We calculated the minimum direct gaps of 14 crystals that contain gallium with CAM-B3LYP, using VASP, and collected the results in the table below. The structures come from an earlier relaxation with r2SCAN. Unlike the other columns, the mean atomic mass needs no calculation. The formula gives it.

```
crystal            mean atomic mass (u)  minimum direct gap (eV)
AlGaPN (Pmc2_1)                   35.42                    3.954
ScGaIn2O6 (P-6m2)                 44.03                    6.813
AlGa3P4 (P-43m)                   45.01                    5.009
YGaIn2O6 (P-6m2)                  48.43                    6.378
GaP (wurtzite)                    50.35                    4.843
AlGaAg2S4 (I-42m)                 55.09                    5.012
LuGaIn2O6 (P-6m2)                 57.03                    6.372
ScGaAg2S4 (I-42m)                 57.33                    5.286
GaInAg2S4 (I-42m)                 66.07                    4.175
Al5Ga3Sb4As4 (Cm)                 70.68                    2.988
Ga3SbAsP (Cm)                     72.80                    3.571
AlGa4In3As8 (Pm)                  78.11                    2.991
Ga3Sb2As (Imm2)                   87.94                    2.860
AlGa3Sb4 (P-43m)                  90.40                    3.056
```

On the whole, the minimum direct gap drops as the mean atomic mass rises, though not in every case. The tendency does not hold for LuGaIn2O6 and AlGaPN. With 57.03 u, LuGaIn2O6 has a higher mean atomic mass than AlGaPN (35.42 u), while its minimum direct gap, 6.372 eV, is larger than that of AlGaPN (3.954 eV). The largest minimum direct gap belongs to ScGaIn2O6 (6.813 eV), the smallest minimum direct gap to Ga3Sb2As (2.860 eV). Averaged over the 3 crystals that contain oxygen, the minimum direct gap is 6.521 eV. For the others it is 3.977 eV.